Calculations with PBE+U in VASP 6.6.1 were carried out for 8 crystals of space group Imma. The table gives the resulting lattice parameter a and band gap on the k-point mesh. Zero stands for any gap under 0.1 eV.

```
crystal    a (Å)  gap on the k-point mesh (eV)
GdAg3Si2   8.431                          0.00
La2MnSbO7  7.375                          0.16
Li2VCdF7   7.354                          2.06
RbGaFeF6   7.283                          2.83
Na2CrFeO4  6.218                          2.37
ScCrAgO4   6.116                          0.00
MgMnPdO4   6.065                          0.51
Li2MnNiO4  5.801                          0.67
```

The lattice parameter a and the band gap on the k-point mesh do not appear to be related in any clear way here. The 3 crystals that contain manganese have a mean band gap on the k-point mesh of 0.45 eV, the remaining ones a mean of 1.45 eV. La2MnSbO7 and Li2VCdF7 have nearly the same lattice parameter a (7.375 Å and 7.354 Å) but clearly different values of the band gap on the k-point mesh (0.16 eV and 2.06 eV).